Listed below are 12 point defects in crystals that contain tungsten together with their density of states near the Fermi level and distance to the site's neighbours. All values were obtained from PBEsol calculations performed in GPAW.

| crystal | crystal structure | defect | DOS within 0.4 eV of the Fermi level (states/eV per atom) | mean distance to neighbours (Å) |
|---|---|---|---|---|
| NbCo4W | F-43m | Fe-doped, cell of 24 atoms | 1.51 | 2.74 |
| VWC2 | Pmm2 | 6.25% B | 0.69 | 2.19 |
| TiWGe2 | Pmm2 | 12.5% Ga | 0.50 | 2.80 |
| TiWSi2Ge2 | F222 | 25% V | 0.42 | 2.84 |
| WB2 | P6_3/mmc | 12.5% C | 0.39 | 1.69 |
| WSiC2 | P6_3mc | Sb-doped, cell of 32 atoms | 0.38 | 2.11 |
| Zr3W3C5 | Cm | 11.1% Hf | 0.36 | 2.25 |
| Ta3W3N4 | P4mm | 25% O | 0.32 | 2.21 |
| Al5CuWMo | P4/mmm | Co-doped, cell of 32 atoms | 0.23 | 2.74 |
| WSiGe | I4mm | Ga-doped, cell of 27 atoms | 0.21 | 2.67 |
| W3Si5Ge | Cm | As-doped, cell of 27 atoms | 0.18 | 2.66 |
| W4Si5Ge3 | Amm2 | 8.33% Mo | 0.18 | 2.64 |

The values of the distance to the site's neighbours and of the density of states near the Fermi level appear unrelated across these crystals.